The table below lists the work function and density of states near the Fermi level of 9 films with (100) faces that contain nitrogen, all calculated with r2SCAN in the unnamed plane-wave code. Before these calculations, the structures had been relaxed with another method, PBE.

| crystal | crystal structure | film | work function (eV) | DOS within 0.2 eV of the Fermi level (states/eV per atom) |
|---|---|---|---|---|
| Nb2CN(100) | Imm2 | 6.0 Å | 4.005 | 0.592 |
| TaWN2(100) | Imm2 | 7.3 Å | 4.701 | 0.408 |
| Hf5C2N3(100) | R-3m | 11.2 Å | 4.830 | 0.293 |
| WMoN2(100) | Imm2 | 8.6 Å | 4.447 | 0.508 |
| TiNb3N4(100) | Imm2 | 5.9 Å | 4.036 | 0.600 |
| VRuN(100) | I-4m2 | 10.1 Å | 4.185 | 0.648 |
| ZrHf3N4(100) | Imm2 | 4.8 Å | 3.882 | 0.618 |
| Hf3Ti2N5(100) | C2/m | 18.2 Å | 4.153 | 0.404 |
| ZrHfN(100) | Pmn2_1 | 4.9 Å | 3.445 | 0.877 |

The work function runs against the density of states near the Fermi level here. In most pairs of crystals, the one with the higher density of states near the Fermi level has the smaller work function. VRuN(100) and Nb2CN(100) are an example that does not fit. Although the density of states near the Fermi level of VRuN(100) is higher (0.648 states/eV per atom, versus 0.592 states/eV per atom for Nb2CN(100)), its work function is larger (4.185 eV, versus 4.005 eV). ZrHfN(100) stands out with the highest density of states near the Fermi level in the table (0.877 states/eV per atom), while the lowest density of states near the Fermi level belongs to Hf5C2N3(100) (0.293 states/eV per atom).